# Computed longitudinal speed of sound, Poisson's ratio and density of crystals that contain niobium

I ran PET-OMat-S calculations in UPET for 7 crystals that contain niobium, and the table gives their longitudinal speed of sound, Poisson's ratio and density. Mean atomic masses are taken from the formulas and are not calculated results.

```
crystal,structure,longitudinal speed of sound (km/s),Poisson's ratio,mean atomic mass (u),density (g/cm³)
TaNbAgMo3,Cmm2,4.65,0.41,111.6,11.00
Nb2Cu3,P4/nmm,4.84,0.38,75.3,8.64
TaNbRu2,P4/mmm,5.16,0.35,119.0,12.22
NbV5CoRh,Pmm2,6.49,0.31,63.7,7.67
ZrNb2CN2,P3m1,7.62,0.28,52.8,7.57
Ta3NbAsP3,Cm,5.76,0.27,100.4,10.18
NbVWSi6,I4mm,7.24,0.21,55.1,6.64
```

Crystals with a higher mean atomic mass mostly have a lower longitudinal speed of sound. TaNbRu2 does not follow this: its mean atomic mass is higher than that of TaNbAgMo3 (119.0 u against 111.6 u), yet its longitudinal speed of sound is higher (5.16 km/s against 4.65 km/s). Averaged over the 3 crystals that contain tantalum, the longitudinal speed of sound is 5.19 km/s. For the rest it is 6.55 km/s. Not all of these crystals are known to be makeable, and some exist only on paper. Calculations like these do not settle that.